### Numerical results for films with (110) faces: minimum direct gap and electron affinity

This table contains 13 films with (110) faces. For each, the minimum direct gap and electron affinity were calculated with PBE+D3(BJ) in CP2K. All calculations start from structures relaxed earlier with PBE.

| crystal | crystal structure | film | minimum direct gap (eV) | electron affinity (eV) |
|---|---|---|---|---|
| Li5Zn7Ag2P7(110) | – | 14 Å, Ag at the surface | 0.58 | 4.04 |
| GaAs(110) | zinc blende | 16.3 Å | 0.69 | 4.06 |
| Na6HgPb2O6(110) | – | 7 Å, Pb at the surface | 1.40 | 2.90 |
| BAs(110) | zinc blende | 15.3 Å | 1.50 | 4.68 |
| AgGaS2(110) | I-42d | 8.2 Å | 1.67 | 4.39 |
| GaN(110) | zinc blende | 4.8 Å | 1.69 | 4.33 |
| Ba2S3(110) | I4_1md | 4.3 Å | 1.81 | 2.54 |
| InP(110) | zinc blende | 4.2 Å | 1.85 | 3.61 |
| SrS(110) | rock salt | 12.9 Å | 2.18 | 1.93 |
| CsKSnCl6(110) | F-43m | 11.1 Å | 2.57 | 4.72 |
| Al3PN2(110) | Cmc2_1 | 15.1 Å | 2.69 | 3.46 |
| SiO2(110) | I-4 | 12.5 Å | 3.73 | 4.42 |
| SrCa2F6(110) | Immm | 13.0 Å | 6.60 | 1.26 |

SrCa2F6(110) shows the largest minimum direct gap in the table, 6.60 eV. The smallest minimum direct gap, 0.58 eV, belongs to Li5Zn7Ag2P7(110). The minimum direct gap and the electron affinity appear unrelated in these data.